We ran r2SCAN calculations in the unnamed code on 11 crystals of four elements and collected their volume per atom, formation energy, effective electron mass and density in the table below.

```
crystal       structure  volume per atom (Å³)  formation energy (eV/atom)  electron mass (mₑ)  density (g/cm³)
Na4MgTe2Cl2      I4/mmm                  25.7                     -1.3945                0.37            3.179
SrCoGe2O6          C2/c                  12.5                     -2.0440                0.49            5.133
Mg2CdHg2Te5        C222                  34.7                     -0.6075                0.10            5.736
Sc2TiSiO7            Cm                  12.3                     -3.4998                3.24            3.421
NaCa2Ta3O10      P4/mmm                  14.1                     -3.0705                0.43            5.924
Zr2NiPtGe2        P-4m2                  18.2                     -0.9734                0.67            8.840
CsTl3Sn2Cl12      P-4m2                  28.9                     -1.3849                0.52            4.495
ZnCdSiS4           Imma                  19.5                     -0.6435                0.52            4.072
Mg2GaAgTe4        I-42m                  32.3                     -0.6873                0.17            4.739
BaSrZr2O6         Fm-3m                  14.6                     -3.5698                0.51            5.734
YAlInN3              Cm                  14.3                     -1.0889                0.35            5.261
```

Of all the entries, Mg2CdHg2Te5 has the highest formation energy, at -0.6075 eV/atom, and BaSrZr2O6 has the lowest, at -3.5698 eV/atom. Where the volume per atom is larger, the formation energy is usually higher too. An exception to watch for is BaSrZr2O6. Its volume per atom of 14.6 Å³ is above the 12.5 Å³ of SrCoGe2O6, and still its formation energy (-3.5698 eV/atom) is lower than that of SrCoGe2O6 (-2.0440 eV/atom). Na4MgTe2Cl2 and Zr2NiPtGe2 are another exception: Na4MgTe2Cl2 has the larger volume per atom (25.7 Å³ against 18.2 Å³), yet its formation energy is lower (-1.3945 eV/atom against -0.9734 eV/atom). The mean formation energy is -3.0460 eV/atom among the 4 crystals that contain oxygen and -0.9686 eV/atom among the rest. NaCa2Ta3O10 and YAlInN3 have nearly the same volume per atom, 14.1 Å³ and 14.3 Å³, but clearly different values of the formation energy, -3.0705 eV/atom and -1.0889 eV/atom.